## Calculated effective electron mass, density, formation energy and band gap of crystals that contain hafnium

This table gives the effective electron mass, density, formation energy and band gap of 15 crystals that contain hafnium. All values were calculated with AM05 using SIESTA 5.4.2.

```
crystal	electron mass (mₑ)	density (g/cm³)	formation energy (eV/atom)	band gap (eV)
ZrHfO4 (P-4m2)	0.81	8.35	-3.53	4.2
KLaHf2O6 (Amm2)	0.58	7.61	-3.34	3.4
Ba2Hf4SnPbO12 (Pmm2)	1.09	8.79	-3.10	3.2
YHf2InO7 (C2)	0.61	6.51	-3.04	3.5
HfSiO4 (Cmmm)	0.51	7.38	-3.03	1.7
ZrHfSiGeO8 (I-4)	1.42	6.85	-2.85	4.1
ZrHfSiGeO8 (Pmmm)	0.31	6.33	-2.62	1.3
Sr2HfPbO6 (I4/m)	0.38	7.66	-2.60	2.0
HfGeO4 (P-42_1m)	0.41	7.87	-2.55	2.2
MgHfTiPbO6 (F-43m)	0.46	7.29	-2.54	1.9
Hf2In2O7 (C2/m)	0.48	6.95	-2.52	2.6
HfSi2GeO8 (Cmm2)	0.40	6.36	-2.48	2.3
HfSi2GeO8 (Cm)	0.55	5.70	-2.44	2.9
HfSnPb2O6 (I4mm)	0.31	9.52	-1.99	2.4
Hf2SiGe3N8 (Pm)	0.34	6.26	-0.74	1.9
```

I find a mean effective electron mass of 0.85 mₑ for the 3 crystals that contain zirconium, and 0.51 mₑ for the rest. The band gap and the effective electron mass mostly rise together in this table: a larger band gap usually goes with a larger effective electron mass. For HfSnPb2O6 and HfSiO4, the trend is reversed: HfSnPb2O6 has the larger band gap of the two (2.4 eV and 1.7 eV), but the effective electron mass of HfSnPb2O6 (0.31 mₑ) is smaller than that of HfSiO4 (0.51 mₑ).